**Mean nearest-neighbour distance and density: crystals of space group Pm-3m**

This table holds calculated mean nearest-neighbour distance and density for 12 crystals of space group Pm-3m. The method is PBE, and the program is SIESTA. The column with the mean atomic mass needs no calculation. The formula fixes it.

```
crystal   mean atomic mass (u)  mean nearest-neighbour distance (Å)  density (g/cm³)
Na3LiI4                  72.94                               3.2103              3.7
Na4Br3F                  43.83                               2.9168              2.9
RbK3H4                   25.85                               2.9031              1.8
Sr3SbN                   79.73                               2.8197              4.7
Mg3GaC                   30.93                               2.4036              2.9
Na4HF3                   18.75                               2.3705              2.3
Co3NiSi8                 38.35                               2.3293              4.9
Ti3TlN                   72.40                               2.2862              8.0
Nb4C3N                   52.71                               2.2397              7.8
Mn3InC                   58.33                               2.1437              7.8
Mn3GaC                   49.31                               2.0681              7.3
Mn3GaN                   49.71                               2.0501              7.6
```

The mean nearest-neighbour distance ranges from 2.0501 Å for Mn3GaN up to 3.2103 Å for Na3LiI4. Crystals with a larger mean nearest-neighbour distance mostly have a lower density. Na4HF3 and Na3LiI4 are one counterexample. The mean nearest-neighbour distance of Na3LiI4 (3.2103 Å) is larger than that of Na4HF3 (2.3705 Å), but the density of Na3LiI4 (3.7 g/cm³) is higher than that of Na4HF3 (2.3 g/cm³).